Below are 14 crystals that contain fluorine. Their maximum instantaneous d-shell moment, band gap and maximum lasting d-shell moment were computed at the PBEsol+DMFT level with w2dynamics 1.1.5 on the bands of Quantum ESPRESSO 7.5. The crystal structures were relaxed beforehand with r2SCAN. The calculations assume a paramagnet at 600 K.

```
crystal,structure,max. instantaneous moment of a d shell (μB),band gap (eV),max. lasting moment of a d shell (μB)
CaFePF,P4/nmm,1.710,0.00,0.273
CaFeAsF,P4/nmm,1.891,0.00,0.601
NaMoF6,Fm-3m,1.480,0.59,0.900
Ba2PdF6,I4/mmm,1.865,3.38,1.819
ZrPdF6,R-3,1.888,4.54,1.850
HfTiF6,Fm-3m,1.998,2.55,1.971
MoBiF6,R-3,2.969,2.70,2.876
HfVF6,Fm-3m,2.983,4.13,2.955
CaFeSbF,P4/nmm,3.311,0.00,3.176
Ba2Fe2Se2OF2,I4/mmm,3.845,1.94,3.820
Ba2FeF6,I4/mmm,3.915,5.50,3.903
MnPbPF,P4/nmm,4.087,0.00,3.954
CaMnPF,P4/nmm,4.264,0.41,4.165
SrMnPF,P4/nmm,4.494,1.09,4.429
```

The maximum lasting d-shell moment ranges from 0.273 μB for CaFePF to 4.429 μB for SrMnPF. So SrMnPF has the largest value, and CaFePF has the smallest. There is a general trend between the maximum lasting d-shell moment and the maximum instantaneous d-shell moment. It is not strict, but a larger maximum lasting d-shell moment mostly means a larger maximum instantaneous d-shell moment.

An example against the trend is Ba2PdF6 compared with CaFeAsF. With 1.819 μB against 0.601 μB, Ba2PdF6 has the larger maximum lasting d-shell moment. Its maximum instantaneous d-shell moment, however, is smaller: 1.865 μB against 1.891 μB. Split the table into two groups. The 3 crystals that contain manganese have a mean maximum lasting d-shell moment of 4.183 μB. The others have a mean of 2.195 μB.